Calculations with PBEsol in Quantum ESPRESSO 7.5 supplied the defect formation energy and density of states near the Fermi level shown below for 11 point defects in crystals that contain indium.

```
crystal    crystal structure                                      defect  defect formation energy (eV)  DOS within 0.4 eV of the Fermi level (states/eV per atom)
GaInAsN                 P3m1           Ga interstitial, cell of 37 atoms                         2.014                                                       0.08
GaInSbP                  R3m           In interstitial, cell of 29 atoms                         0.935                                                       0.17
Ga2InBiP2               P3m1           Ga interstitial, cell of 25 atoms                         1.383                                                       0.17
AlInSbN                 P3m1         Al-on-Sb antisite, cell of 36 atoms                         0.823                                                       0.24
Al2InAuP4               Pmm2          P-on-Au antisite, cell of 32 atoms                        -0.769                                                       0.25
LiIn               CsCl type         Li-on-In antisite, cell of 32 atoms                        -0.478                                                       0.31
Li2InIr                F-43m                In vacancy, cell of 31 atoms                         2.792                                                       0.32
Zr2InC              P6_3/mmc            N interstitial, cell of 33 atoms                        -0.343                                                       0.36
AlInSbAs                 R3m            H interstitial, cell of 29 atoms                         0.532                                                       0.40
ScIn3             Cu3Au type         In-on-Sc antisite, cell of 32 atoms                         2.871                                                       0.45
ScInCo6N2             P4/mmm  Co vacancy (site 2 of 3), cell of 39 atoms                         0.246                                                       0.78
```

At one end of the range stands the In-on-Sc antisite in ScIn3, with a defect formation energy of 2.871 eV. At the other stands the P-on-Au antisite in Al2InAuP4, with -0.769 eV. Within this set, knowing the density of states near the Fermi level of a crystal says little about its defect formation energy.

Only neutral defects are treated, and the energies refer to atoms exchanged with the pure elements.